# Crystals that contain tin: effective electron mass, mean nearest-neighbour distance and effective hole mass

Here we look at 12 crystals that contain tin. For each one, r2SCAN+D3(BJ) calculations in GPAW gave the effective electron mass, mean nearest-neighbour distance and effective hole mass shown in the table.

| crystal | structure | electron mass (mₑ) | mean nearest-neighbour distance (Å) | hole mass (mₑ) |
|---|---|---|---|---|
| ZrSn2S6 | C2/m | 0.78 | 2.56 | 1.167 |
| Hf2SnS6 | C2/m | 0.60 | 2.52 | 0.930 |
| TiSn3Se4S4 | P-3m1 | 0.54 | 2.60 | 0.589 |
| ZnSnO2 | P4mm | 0.51 | 2.04 | 2.007 |
| GeSnSe2S2 | Pm | 0.46 | 2.51 | 0.564 |
| GeSnSe2S2 | C2/m | 0.45 | 2.51 | 0.473 |
| HfSnSe2S2 | P-3m1 | 0.43 | 2.62 | 0.288 |
| Sn2SeS3 | P3m1 | 0.37 | 2.60 | 0.518 |
| GeSnSe3S | P3m1 | 0.37 | 2.59 | 0.453 |
| GeSn2Se6 | P-31m | 0.33 | 2.60 | 0.403 |
| GeSn2Se6 | C2/m | 0.33 | 2.63 | 0.425 |
| CsSnI2Br | P4/mmm | 0.07 | 3.25 | 0.038 |

There is a clear tendency in the table. Crystals whose effective hole mass is larger usually have a mean nearest-neighbour distance that is smaller. Not every pair follows this. For TiSn3Se4S4 and GeSnSe2S2 (C2/m) the effective hole mass is 0.589 mₑ and 0.473 mₑ, and the mean nearest-neighbour distance is 2.60 Å and 2.51 Å, so TiSn3Se4S4 has the larger effective hole mass but the larger mean nearest-neighbour distance.